# Crystals of space group P4/nmm that contain lead: calculated lattice parameter a, formation energy and density

The table lists the lattice parameter a, formation energy and density of 7 crystals of space group P4/nmm that contain lead, calculated at the PBE level with GPAW 26.7.0.

| crystal | a (Å) | formation energy (eV/atom) | density (g/cm³) |
|---|---|---|---|
| LiBe2GePb | 3.916 | 0.19 | 5.94 |
| CaTiBePb2 | 4.488 | 0.01 | 7.19 |
| ZrCuPb2 | 4.383 | −0.04 | 10.67 |
| Pd2PbAs2 | 4.415 | −0.25 | 9.31 |
| SnPbSe2 | 4.327 | −0.49 | 6.97 |
| CuPbOF | 3.814 | −0.99 | 8.79 |
| BaTiSnPbO6 | 5.762 | −2.21 | 7.47 |

A comparison of the lattice parameter a with the density yields no discernible pattern across this set. With lattice parameter a values of 4.383 Å and 4.327 Å, ZrCuPb2 and SnPbSe2 are nearly matched, yet their density is 10.67 g/cm³ and 6.97 g/cm³, respectively.

Calculations of this kind do not establish whether all of these crystals can be synthesised, and some of them exist only as hypothetical structures.